## Computed distance to the site's neighbours and change in volume per atom for point defects in crystals that contain magnesium

Calculated values, PET-OMat-S in UPET: distance to the site's neighbours and change in volume per atom for 7 point defects in crystals that contain magnesium, one row per crystal.

| crystal | crystal structure | defect | mean distance to neighbours (Å) | change in volume (%) |
|---|---|---|---|---|
| Mg2In | P-62m | 5.56% Au | 3.138 | -1.484 |
| MgSn2Pb3Se6 | P3m1 | 11.1% Sb | 2.968 | -0.171 |
| MgMnTeSe | Cm | Ga-doped, cell of 32 atoms | 2.936 | 0.715 |
| MgZnTe2 | Cm | 25% Ag | 2.795 | -0.879 |
| MgHgS2 | Cm | Au-doped, cell of 32 atoms | 2.578 | 0.205 |
| MgZn2Te3 | P3m1 | 16.7% P | 2.537 | -5.615 |
| Mg2Al3GaO8 | R-3m | Co-doped, cell of 28 atoms | 1.962 | 0.019 |

The distance to the site's neighbours runs from 1.962 Å for Co-doped Mg2Al3GaO8 up to 3.138 Å for Mg2In with 5.56% Au. The change in volume per atom does not follow the distance to the site's neighbours in any obvious way here. Similar distance to the site's neighbours, different change in volume per atom: Au-doped MgHgS2 has 2.578 Å and 0.205 %, MgZn2Te3 with 16.7% P has 2.537 Å and -5.615 %.